The table lists the density of states near the Fermi level and substitution energy of 12 aluminium-doped crystals that contain tin, all calculated with PBEsol in VASP 6.6.1.

```
crystal,crystal structure,defect,DOS within 0.4 eV of the Fermi level (states/eV per atom),substitution energy (eV)
Cs4Au7Sn2,R-3m,"Al-doped, cell of 26 atoms",0.243,0.1
Si3Ge4Sn,R3m,"Al-doped, cell of 32 atoms",0.082,-0.3
Ir5Sn7,I4mm,"Al-doped, cell of 36 atoms",0.397,-0.4
ZnAu2SnTe4,I-42m,"Al-doped, cell of 32 atoms",0.254,-0.7
Si3Sn2,R-3m,"Al-doped, cell of 30 atoms",0.128,-0.3
MgCu4Sn,F-43m,"Al-doped, cell of 24 atoms",0.174,0.5
Si5Sn,P3m1,"Al-doped, cell of 36 atoms",0.115,0.3
SiSn,P3m1,"Al-doped, cell of 24 atoms",0.131,-0.3
Si4Ge2SnC3,R3m,"Al-doped, cell of 30 atoms",0.184,0.1
GeSn5,Cm,"Al-doped, cell of 24 atoms",0.166,0.3
Si3Sn,Cm,"Al-doped, cell of 24 atoms",0.161,0.4
GeSn,wurtzite,"Al-doped, cell of 36 atoms",0.114,0.0
```

Sorting by substitution energy does not put the density of states near the Fermi level in any recognisable order. For the 6 crystals that contain silicon, the mean density of states near the Fermi level comes to 0.134 states/eV per atom. The others average 0.225 states/eV per atom. The highest density of states near the Fermi level belongs to Al-doped Ir5Sn7, at 0.397 states/eV per atom, and the lowest density of states near the Fermi level to Al-doped Si3Ge4Sn, at 0.082 states/eV per atom.